## Electron affinity and band gap for films with (10-10) faces

10 films with (10-10) faces are listed below with their electron affinity and band gap. All values were calculated with HSE06@PBE in GPAW 26.7.0. Geometries come from an earlier relaxation with PBE.

```
crystal         crystal structure                    film  electron affinity (eV)  band gap (eV)
MgZnO2(10-10)                R-3m                   3.5 Å                    3.83          2.947
ZnTe(10-10)              wurtzite                   7.5 Å                    3.21          2.543
InAs(10-10)                     –  8 Å, As at the surface                    3.98          1.278
AlAuO2(10-10)            P6_3/mmc                   5.1 Å                    4.02          1.254
CdS(10-10)               wurtzite                  14.6 Å                    4.41          2.198
Rb2SnF6(10-10)              P-3m1                   5.4 Å                    1.43          7.564
Zn2SeS(10-10)              P6_3mc                  10.3 Å                    3.71          2.576
GaP(10-10)               wurtzite                  13.5 Å                    3.56          2.106
Al5InN6(10-10)               P31m                   9.6 Å                    3.34          3.580
Na2LiF3(10-10)              P-3m1                   8.2 Å                    1.41          7.253
```

Range of the band gap: from 1.254 eV for AlAuO2(10-10) to 7.564 eV for Rb2SnF6(10-10). In most cases, the band gap is smaller where the electron affinity is larger. MgZnO2(10-10) runs against this: its electron affinity is larger than that of ZnTe(10-10) (3.83 eV against 3.21 eV), yet its band gap is larger (2.947 eV against 2.543 eV). Likewise, CdS(10-10) has a larger electron affinity than InAs(10-10) (4.41 eV, 3.98 eV), and still its band gap of 2.198 eV is larger than the 1.278 eV found for InAs(10-10).